For each of 8 films with (0001) faces, the table lists the ionisation energy, minimum direct gap and electron affinity. These are computed values, obtained with PBEsol as implemented in Quantum ESPRESSO.

| crystal | crystal structure | film | ionisation energy (eV) | minimum direct gap (eV) | electron affinity (eV) |
|---|---|---|---|---|---|
| GaP(0001) | R-3m | 6.4 Å | 4.9 | 2.11 | 3.03 |
| SrMgTi2O6(0001) | – | 9 Å, Sr at the surface | 3.2 | 2.59 | 0.69 |
| Li2MgPb(0001) | P6_3/mmc | 4.3 Å | 2.8 | 0.25 | 2.57 |
| Ba3GaN3(0001) | P6_3/m | 11.4 Å | 2.9 | 0.74 | 2.25 |
| SiO2(0001) | P3_121 | 5.4 Å | 8.3 | 3.64 | 4.74 |
| CaSnO3(0001) | R-3 | 10.2 Å | 4.4 | 3.21 | 1.37 |
| ZnSnO3(0001) | R-3 | 14.0 Å | 7.0 | 1.85 | 5.10 |
| Si7Se2O12(0001) | – | 13 Å, Se at the surface | 6.5 | 2.44 | 4.03 |

As a rule, the ionisation energy is higher where the electron affinity is larger, though the rule is not strict. One exception is Li2MgPb(0001). Its electron affinity is larger than that of SrMgTi2O6(0001) (2.57 eV against 0.69 eV), and still its ionisation energy, at 2.8 eV, is lower than that of SrMgTi2O6(0001), at 3.2 eV.

The ionisation energy ranges from 2.8 eV for Li2MgPb(0001) to 8.3 eV for SiO2(0001). If we separate the 5 crystals that contain oxygen from the rest, their mean ionisation energy is 5.9 eV, against 3.5 eV for the rest.